Calculated formation energy, band gap and lattice parameter a of crystals of space group P4/mcc that contain oxygen

All values in the table are calculated. They cover the formation energy, band gap and lattice parameter a of 6 crystals of space group P4/mcc that contain oxygen and come from PBE runs in VASP.

```
crystal    formation energy (eV/atom)  band gap (eV)   a (Å)
Sr2ZrHfO6                       −3.36            3.8  5.7976
Sr2ZrSnO6                       −2.77            3.2  5.7762
Sr2HfSnO6                       −2.82            3.3  5.7575
Sr2HfRuO6                       −2.59            0.0  5.6835
Sr2RuSnO6                       −1.97            0.0  5.6791
Sr2TiRuO6                       −2.50            0.0  5.6099
```

Of these crystals, Sr2ZrHfO6 has the largest lattice parameter a, at 5.7976 Å, whilst Sr2TiRuO6 has the smallest lattice parameter a, at 5.6099 Å. Crystals with a higher formation energy tend to have a smaller lattice parameter a. Not every pair fits. Sr2ZrSnO6 has a formation energy of −2.77 eV/atom and Sr2HfSnO6 one of −2.82 eV/atom, yet the lattice parameter a of Sr2ZrSnO6 (5.7762 Å) is larger than that of Sr2HfSnO6 (5.7575 Å). Averaged over the 3 crystals that contain ruthenium, the lattice parameter a is 5.6575 Å. For the others it is 5.7771 Å.